# Calculated Fermi velocity, volume per atom and net spin moment per atom for crystals that contain indium

The table lists Fermi velocity, volume per atom and net spin moment per atom for 9 crystals that contain indium. All values were calculated with PBE in GPAW 26.7.0.

| crystal | structure | mean Fermi velocity (×10⁵ m/s) | volume per atom (Å³) | net moment per atom (μB) |
|---|---|---|---|---|
| InCo2Ni | I4/mmm | 2.2 | 13.18 | 0.82 |
| InFeCo2 | P4/mmm | 4.7 | 13.42 | 1.30 |
| InCo2Ge | Heusler | 4.6 | 13.95 | 0.34 |
| MnInCu2 | Heusler | 7.6 | 14.91 | 0.93 |
| ZnCrInFe | P4mm | 2.7 | 15.31 | 1.31 |
| MnInAgPd | F-43m | 6.9 | 17.22 | 1.02 |
| MnInNiSn | F-43m | 4.6 | 18.26 | 0.99 |
| Mg2MnIn | Heusler | 5.3 | 19.93 | 0.96 |
| VInSnC | P3m1 | 2.8 | 20.07 | 0.18 |

The net spin moment per atom ranges from 0.18 μB for VInSnC to 1.31 μB for ZnCrInFe. No clear link between net spin moment per atom and Fermi velocity appears here.